# Computed density and elastic constant C13 of crystals that contain nitrogen

The following 12 crystals that contain nitrogen were calculated with SevenNet-l3i5. The program was SevenNet 0.13.0. The table shows their density and elastic constant C13.

| crystal | structure | density (g/cm³) | C13 (GPa) |
|---|---|---|---|
| GaBAsN | P3m1 | 5.37 | 48 |
| Ga2InN3 | P6_3mc | 6.23 | 83 |
| Si3N4 | P6_3/m | 3.14 | 105 |
| YAlGa2N4 | R3m | 6.09 | 109 |
| Al2GaAsN4 | P-42m | 4.40 | 122 |
| Ta5CrN6 | P-31m | 13.51 | 138 |
| Zr2HfCN2 | I4mm | 8.96 | 145 |
| Zr3HfTi2N6 | P-3m1 | 7.74 | 184 |
| Nb2AlCN2 | I4mm | 6.67 | 200 |
| HfWN2 | P-6 | 13.83 | 204 |
| TiTaNbN3 | I4mm | 9.59 | 215 |
| ZrWMo2N4 | P-3m1 | 10.03 | 346 |

A trend is visible. Crystals with a higher elastic constant C13 mostly show a higher density. Compare Al2GaAsN4 and Ga2InN3. The elastic constant C13 of Al2GaAsN4 is higher, at 122 GPa against 83 GPa. Yet its density is lower: 4.40 g/cm³ against 6.23 g/cm³. At the top of the range lies ZrWMo2N4, with an elastic constant C13 of 346 GPa. At the bottom lies GaBAsN, with 48 GPa. Of the crystals listed, 4 contain gallium. Their mean elastic constant C13 is 90 GPa. The mean for the remainder is 192 GPa. Take Nb2AlCN2, with an elastic constant C13 of 200 GPa, and HfWN2, with 204 GPa. The two are close. The density, at 6.67 g/cm³ and 13.83 g/cm³, is not.